### Calculated band gap and mean nearest-neighbour distance of crystals of three elements

Using PBEsol as implemented in ABINIT, we computed the band gap and mean nearest-neighbour distance of 16 crystals of three elements. The table below summarizes these values. The column for mean atomic mass is derived from each formula and does not depend on the calculations.

| crystal | band gap (eV) | mean atomic mass (u) | mean nearest-neighbour distance (Å) |
|---|---|---|---|
| AlPO4 (I-4) | 5.70 | 20 | 1.57 |
| CaBe2P2 (P-3m1) | 0.62 | 24 | 2.35 |
| Ti3SiO8 (P2/m) | 1.48 | 25 | 1.86 |
| Sc3AlN4 (I4/mmm) | 0.27 | 27 | 2.15 |
| AlGaO3 (R-3) | 4.11 | 29 | 1.88 |
| NaNbO3 (P4mm) | 1.71 | 33 | 2.04 |
| NaNbO3 (Amm2) | 2.03 | 33 | 2.02 |
| ZrGeO4 (R-3m) | 1.74 | 38 | 2.11 |
| HfSiO4 (I4_1/amd) | 5.43 | 45 | 1.71 |
| TiAlNi2 (Heusler) | 0.00 | 48 | 2.52 |
| InCuO2 (R-3m) | 0.37 | 53 | 1.91 |
| CaPbF4 (R-3m) | 4.52 | 54 | 2.38 |
| HfSnO4 (P-4m2) | 1.88 | 60 | 2.04 |
| In4AsP3 (R3m) | 0.19 | 78 | 2.56 |
| Y3InO (Pm-3m) | 0.00 | 80 | 2.56 |
| Hf3AlC (Pm-3m) | 0.00 | 115 | 2.39 |

With an almost equal mean nearest-neighbour distance, 2.38 Å for CaPbF4 and 2.39 Å for Hf3AlC, the two crystals still differ clearly in their band gap: 4.52 eV against 0.00 eV. As a rule, though not without exceptions, a larger mean nearest-neighbour distance goes along with a smaller band gap in this set. Compare CaPbF4 with InCuO2. The mean nearest-neighbour distance is larger for CaPbF4 (2.38 Å against 1.91 Å), but the band gap of CaPbF4 is larger (4.52 eV against 0.37 eV).

Calculations with PBEsol generally underestimate band gaps compared with measured ones.